For 8 crystals that contain zinc, we calculated the band gaps with SCAN, using VASP, and collect the results in the following table. The crystal structures used here had been relaxed beforehand with PBEsol. Unlike the other columns, the mean atomic mass does not come from the calculations but simply from the formula.

```
crystal  structure  band gap (eV)  mean atomic mass (u)
ZnGeO2      P4/nmm            0.0                 42.50
Sc2ZnAl     P4/mmm            0.0                 45.57
SrZn2         Cmmm            0.0                 72.79
ZnSnTe2     P4/mmm            0.0                109.82
MgZn2O3       P3m1            1.7                 33.84
ZnAgPS4        I-4            2.7                 47.49
Na2ZnS2       Ibam            3.1                 35.10
Zn3P2O8     P2_1/c            4.2                 29.70
```

In most cases, a larger band gap goes together with a lower mean atomic mass. ZnAgPS4 is an exception to this trend: its band gap is larger than that of ZnGeO2 (2.7 eV against 0.0 eV), yet its mean atomic mass is higher (47.49 u against 42.50 u).